**Maximum zone-centre phonon frequency without LO shift, Young's modulus and formation energy of crystals that contain gallium**

The table lists the maximum zone-centre phonon frequency without LO shift, Young's modulus and formation energy of 13 crystals that contain gallium, as calculated with PBE in VASP 6.6.1. The mean atomic mass is not a result of the calculations but follows from the chemical formula.

| crystal | max. phonon at Γ, no LO shift (cm⁻¹) | Young's modulus (GPa) | mean atomic mass (u) | formation energy (eV/atom) |
|---|---|---|---|---|
| CsRbGa2S4 (C2) | 358 | 17.2 | 61 | -1.04 |
| GaInPt (half-Heusler) | 151 | 59.8 | 127 | -0.48 |
| AlGaInSb3 (P3m1) | 303 | 60.0 | 96 | -0.12 |
| Al3GaIn2Sb6 (P3m1) | 307 | 60.7 | 93 | -0.12 |
| AlGaIn2AsP3 (Pmm2) | 378 | 93.2 | 62 | -0.34 |
| AlGa2In2P5 (R3m) | 434 | 100.4 | 55 | -0.35 |
| Ga4SbAsP2 (Pmm2) | 323 | 101.3 | 67 | -0.29 |
| Ga3As2P (I-4m2) | 336 | 107.8 | 65 | -0.36 |
| AlGa4P5 (I-4m2) | 445 | 124.3 | 46 | -0.46 |
| Al2Ga2PN3 (P3m1) | 690 | 198.7 | 33 | -0.65 |
| Li2AlGaO4 (C2/m) | 620 | 206.6 | 22 | -2.34 |
| Al2Ga3InN6 (P-4m2) | 748 | 238.4 | 38 | -0.64 |
| Al2Ga2SiO8 (C2/m) | 842 | 245.6 | 27 | -2.47 |

A higher maximum zone-centre phonon frequency without LO shift is in general accompanied by a higher Young's modulus. One departure is seen for CsRbGa2S4, whose maximum zone-centre phonon frequency without LO shift of 358 cm⁻¹ is higher than the 307 cm⁻¹ of Al3GaIn2Sb6, while its Young's modulus of 17.2 GPa is lower than the 60.7 GPa of Al3GaIn2Sb6. A further exception is formed by AlGaIn2AsP3 and Ga4SbAsP2: AlGaIn2AsP3 has the higher maximum zone-centre phonon frequency without LO shift of the two (378 cm⁻¹ against 323 cm⁻¹), yet its Young's modulus is lower than that of Ga4SbAsP2 (93.2 GPa against 101.3 GPa). For the 9 crystals that contain aluminium, the mean Young's modulus amounts to 147.5 GPa. For all others it is 71.5 GPa. The Young's modulus ranges from 17.2 GPa for CsRbGa2S4 to 245.6 GPa for Al2Ga2SiO8.